## Point defects in crystals that contain iridium: density of states near the Fermi level and substitution energy

I calculated the density of states near the Fermi level and substitution energy of 8 point defects in crystals that contain iridium with PBEsol, using VASP, and collected the results in the following table.

```json
[
  {"crystal": "Ir", "crystal structure": "fcc", "defect": "Mn-doped, cell of 27 atoms", "DOS within 0.4 eV of the Fermi level (states/eV per atom)": 0.86, "substitution energy (eV)": -0.78},
  {"crystal": "Ta2NbIr", "crystal structure": "Heusler", "defect": "Ti-doped, cell of 32 atoms", "DOS within 0.4 eV of the Fermi level (states/eV per atom)": 0.54, "substitution energy (eV)": 0.16},
  {"crystal": "IrRu", "crystal structure": "R-3m", "defect": "Pt-doped, cell of 32 atoms", "DOS within 0.4 eV of the Fermi level (states/eV per atom)": 0.94, "substitution energy (eV)": -0.05},
  {"crystal": "BaIr2P2", "crystal structure": "I4/mmm", "defect": "Se-doped, cell of 25 atoms", "DOS within 0.4 eV of the Fermi level (states/eV per atom)": 0.41, "substitution energy (eV)": 0.93},
  {"crystal": "FeIr4", "crystal structure": "I4/m", "defect": "Cu-doped, cell of 30 atoms", "DOS within 0.4 eV of the Fermi level (states/eV per atom)": 0.96, "substitution energy (eV)": 0.58},
  {"crystal": "YIr2Si2", "crystal structure": "P4/nmm", "defect": "Ta-doped, cell of 30 atoms", "DOS within 0.4 eV of the Fermi level (states/eV per atom)": 0.45, "substitution energy (eV)": 2.95},
  {"crystal": "LaGa2PtIr", "crystal structure": "Cmme", "defect": "Zn-doped, cell of 30 atoms", "DOS within 0.4 eV of the Fermi level (states/eV per atom)": 0.50, "substitution energy (eV)": 0.95},
  {"crystal": "IrO2", "crystal structure": "P4_2/mnm", "defect": "N-doped, cell of 24 atoms", "DOS within 0.4 eV of the Fermi level (states/eV per atom)": 0.45, "substitution energy (eV)": 1.71}
]
```

I found that a higher density of states near the Fermi level usually went together with a lower substitution energy. This did not hold for Cu-doped FeIr4 and Mn-doped Ir. The density of states near the Fermi level of Cu-doped FeIr4 was higher, 0.96 states/eV per atom against 0.86 states/eV per atom, yet its substitution energy was higher, 0.58 eV against −0.78 eV. Of all the crystals in the table, Cu-doped FeIr4 had the highest density of states near the Fermi level (0.96 states/eV per atom), and Se-doped BaIr2P2 had the lowest density of states near the Fermi level (0.41 states/eV per atom). The defects had no charge, and the energies assumed that atoms were exchanged with the pure elements.